## Table of band gaps for crystals of three elements

This table collects calculated band gaps for 7 crystals of three elements. The method throughout is WC, and the program is FLEUR. All structures were first relaxed with HSE06. Only then were the listed properties calculated, with a different method. The mean atomic mass needs no calculation of this kind, since it is fixed by the formula of each crystal.

```
crystal           band gap (eV)  mean atomic mass (u)
Ge4Te3Se (Pm)             0.315                  94.0
GaAgO2 (R-3m)             0.630                  52.4
Al2CdTe4 (P-42m)          1.350                  96.7
Rb2PtCl6 (Fm-3m)          1.976                  64.3
ZrSnO4 (Pmmn)             2.015                  45.7
KGaO2 (R-3m)              3.233                  35.2
NaGaO2 (R-3m)             3.236                  31.2
```

As a rule, crystals with a larger band gap have a lower mean atomic mass, though the tendency is not strict. Al2CdTe4 and Ge4Te3Se show an exception. The band gap is larger for Al2CdTe4 (1.350 eV, against 0.315 eV for Ge4Te3Se), yet the mean atomic mass of Al2CdTe4 is higher: 96.7 u against 94.0 u.